The table lists the change in volume per atom, distance to the site's neighbours and maximum gap near the Fermi level of 11 point defects in crystals that contain zinc, calculated with HSE06 in the unnamed code.

```
crystal     crystal structure                      defect  change in volume (%)  mean distance to neighbours (Å)  max. gap near the Fermi level (eV)
ZnTe                   P6_422                    16.7% Hg                  3.83                            2.993                                 1.2
Cu2ZnSnS4                 I-4                      20% Si                 −1.87                            2.158                                 1.6
Mg2ZnSe2S              Cmc2_1  Cd-doped, cell of 48 atoms                  0.98                            2.581                                 3.4
ZnO               zinc blende  Te-doped, cell of 32 atoms                  5.86                            2.486                                 1.6
Zn3Cd2Se4S                R3m  Ga-doped, cell of 40 atoms                 −0.17                            2.430                                 1.3
Zn2AlCuTe4              I-42m  Sn-doped, cell of 40 atoms                  1.72                            2.901                                 0.8
Zn3N2                    Ia-3   O-doped, cell of 40 atoms                  1.07                            2.214                                 0.6
Cu2ZnSnSe4              I-42m  Li-doped, cell of 40 atoms                  0.53                            2.498                                 0.8
ZnS               zinc blende                    12.5% Co                 −0.29                            2.335                                 3.2
ZnGeP2                  I-42d  Ga-doped, cell of 40 atoms                  0.25                            2.379                                 1.9
Zn3Al2Se6                  R3                    16.7% In                  4.25                            2.770                                 1.6
```

The distance to the site's neighbours mostly follows the change in volume per atom: crystals with a larger change in volume per atom generally show a larger distance to the site's neighbours. Compare Te-doped ZnO with Sn-doped Zn2AlCuTe4: the change in volume per atom is larger for Te-doped ZnO (5.86 %) than for Sn-doped Zn2AlCuTe4 (1.72 %), while the distance to the site's neighbours of Te-doped ZnO (2.486 Å) is smaller than that of Sn-doped Zn2AlCuTe4 (2.901 Å). This is an exception to the tendency. Likewise, the tendency does not hold for O-doped Zn3N2 and Ga-doped Zn3Cd2Se4S. O-doped Zn3N2 has the larger change in volume per atom of the two (1.07 %, while Ga-doped Zn3Cd2Se4S has −0.17 %), and yet its distance to the site's neighbours (2.214 Å) is smaller than that of Ga-doped Zn3Cd2Se4S (2.430 Å). With 2.993 Å, the distance to the site's neighbours of ZnTe with 16.7% Hg is the largest in the table. The distance to the site's neighbours of Cu2ZnSnS4 with 20% Si, 2.158 Å, is the smallest.